## Calculated effective hole mass, density and effective electron mass of crystals of space group Cmmm

For 10 crystals of space group Cmmm, effective hole mass, density and effective electron mass were computed at the r2SCAN level using VASP 6.6.1 and are summarized in the table.

| crystal | hole mass (mₑ) | density (g/cm³) | electron mass (mₑ) |
|---|---|---|---|
| ScPO4 | 1.9 | 4.05 | 0.5 |
| SiGeO4 | 1.3 | 5.33 | 0.4 |
| YSc2GaN4 | 0.4 | 5.37 | 0.3 |
| Sc3InN4 | 0.4 | 5.39 | 0.3 |
| SiGe3O8 | 1.3 | 5.79 | 0.3 |
| La2ScAl3O9 | 0.9 | 5.85 | 1.0 |
| SnSiO4 | 1.4 | 5.92 | 0.3 |
| SiGe2SnO8 | 1.4 | 6.04 | 0.3 |
| La2YAl3O9 | 0.9 | 6.21 | 0.5 |
| Hf2GeSnO8 | 1.7 | 8.09 | 0.4 |

The data give no consistent trend linking density to effective hole mass. Crystals that contain tin (3 in total) show a mean density of 6.68 g/cm³, compared with 5.43 g/cm³ for the others. The density ranges from 4.05 g/cm³ for ScPO4 to 8.09 g/cm³ for Hf2GeSnO8.